### Calculated band gaps of crystals of space group Fm-3m

For 14 crystals of space group Fm-3m, the band gaps were calculated with LDA in GPAW. The values are collected in the following table. Structural relaxation preceded these calculations and was performed with PBE. The mean atomic mass in the table is not a calculated result but follows directly from the chemical formula.

| crystal | mean atomic mass (u) | band gap (eV) |
|---|---|---|
| LiInTl2F6 | 64.45 | 3.864 |
| Ba2ZrHfO6 | 64.04 | 3.200 |
| Ba2TiSnO6 | 53.72 | 2.601 |
| ZrHfPb2O6 | 78.01 | 2.243 |
| Tl2SnCl6 | 82.24 | 2.210 |
| Sr2ZnMoO6 | 43.26 | 2.063 |
| Cs2TlBiBr6 | 115.86 | 1.575 |
| SrSn2PbO6 | 62.82 | 0.613 |
| Cs2TiAgF6 | 53.55 | 0.000 |
| K2TaCl6 | 52.43 | 0.000 |
| InPb2BiO6 | 83.42 | 0.000 |
| Rb2SnI6 | 116.78 | 0.000 |
| Sr2AlBiO6 | 50.72 | 0.000 |
| Ba3WS6 | 78.82 | 0.000 |

The mean band gap is 2.550 eV among the 3 crystals that contain thallium and 0.975 eV among the others. Within this set, the mean atomic mass does not follow the band gap in any clear way.